Calculated distance to the site's neighbours and change in volume per atom of mercury-doped crystals

The table lists 20 mercury-doped crystals with their distance to the site's neighbours and change in volume per atom. All values were calculated with PBEsol in GPAW.

```
crystal      crystal structure                                                               defect  mean distance to neighbours (Å)  change in volume (%)
AlB2                    P6/mmm                                           Hg-doped, cell of 24 atoms                            2.516                   5.3
CuH                   wurtzite                                           Hg-doped, cell of 36 atoms                            2.187                   3.7
Li3AlH6                    R-3                                           Hg-doped, cell of 40 atoms                            1.922                   3.2
NaFeO2                    C2/m                                           Hg-doped, cell of 32 atoms                            2.384                   1.7
Ga3AgAs2Se2              P-4m2                                           Hg-doped, cell of 32 atoms                            2.668                   1.6
GaCuS2                   I-42d                                           Hg-doped, cell of 32 atoms                            2.499                   1.5
AlGa5As6                    Pm                                           Hg-doped, cell of 24 atoms                            2.580                   1.5
AlIn2As3                  Imm2                                           Hg-doped, cell of 30 atoms                            2.611                   1.2
NbAlRu2                Heusler                                           Hg-doped, cell of 32 atoms                            2.744                   1.2
ZnS                     P6_3mc                                           Hg-doped, cell of 48 atoms                            2.495                   1.2
GaInCu2Se4                 I-4                                           Hg-doped, cell of 32 atoms                            2.630                   1.1
AlIn2SbAs2                P3m1                                           Hg-doped, cell of 24 atoms                            2.723                   1.1
ScIn3O6                     R3                                           Hg-doped, cell of 40 atoms                            2.299                   0.9
LiGaSeS                 Pmn2_1                                           Hg-doped, cell of 32 atoms                            2.602                   0.9
Ga2In2SbAs3                R3m                                           Hg-doped, cell of 32 atoms                            2.611                   0.7
Ga4InAs5                   R3m                                           Hg-doped, cell of 40 atoms                            2.591                   0.7
NaI                     I4/mmm  Hg-doped, −1.2% biaxial strain in the (001) plane, cell of 32 atoms                            3.221                   0.3
ZnCd2Te3                  P3m1                                           Hg-doped, cell of 24 atoms                            2.794                   0.2
InSb               zinc blende                                           Hg-doped, cell of 32 atoms                            2.776                  -0.4
In2CuTe4                   I-4                                           Hg-doped, cell of 35 atoms                            2.801                  -0.6
```

As a tendency, the distance to the site's neighbours is smaller in crystals whose change in volume per atom is larger. Hg-doped Ga3AgAs2Se2 and Hg-doped ScIn3O6 go against this. Hg-doped Ga3AgAs2Se2 has a larger change in volume per atom (1.6 % against 0.9 %), yet its distance to the site's neighbours is larger (2.668 Å against 2.299 Å). Hg-doped NbAlRu2 and Hg-doped Ga4InAs5 form one more exception. The change in volume per atom is larger for Hg-doped NbAlRu2 (1.2 %) than for Hg-doped Ga4InAs5 (0.7 %). The distance to the site's neighbours, however, is larger for Hg-doped NbAlRu2. It is 2.744 Å, compared with 2.591 Å for Hg-doped Ga4InAs5. The distance to the site's neighbours is largest for Hg-doped NaI (3.221 Å) and smallest for Hg-doped Li3AlH6 (1.922 Å).